# Formation energy, density of states near the Fermi level, mean nearest-neighbour distance and band gap of crystals of space group P-43m

The table below lists the formation energy, density of states near the Fermi level, mean nearest-neighbour distance and band gap of 7 crystals of space group P-43m, and every value in it was calculated with PBE in GPAW.

\begin{tabular}{lrrrr}
\hline
crystal & formation energy (eV/atom) & DOS within 0.2 eV of the Fermi level (states/eV per atom) & mean nearest-neighbour distance (Å) & band gap (eV) \\
\hline
Fe4N & 0.292 & 1.228 & 1.79 & 0.00 \\
HfW3C4 & 0.224 & 0.502 & 2.05 & 0.00 \\
Ta4GeC3 & 0.109 & 0.370 & 2.16 & 0.00 \\
Ge7C & 0.304 & 0.096 & 2.26 & 0.00 \\
Sn7C & 0.395 & 0.361 & 2.52 & 0.00 \\
SiGe4Pb3 & 0.228 & 0.148 & 2.60 & 0.00 \\
Ga4BiSb3 & -0.130 & 0.020 & 2.71 & 0.00 \\
\hline
\end{tabular}

If we sort the table by mean nearest-neighbour distance, Ga4BiSb3 comes out on top with 2.71 Å, and Fe4N sits at the bottom with 1.79 Å. As a rule of thumb for this table, a larger mean nearest-neighbour distance mostly comes with a lower density of states near the Fermi level, even if not every pair of crystals follows it. Not every pair follows the trend, however. Sn7C has a larger mean nearest-neighbour distance than Ge7C, with 2.52 Å compared with 2.26 Å, but its density of states near the Fermi level of 0.361 states/eV per atom is higher than the 0.096 states/eV per atom of Ge7C.

With PBE, the calculated band gaps are usually somewhat below the measured ones.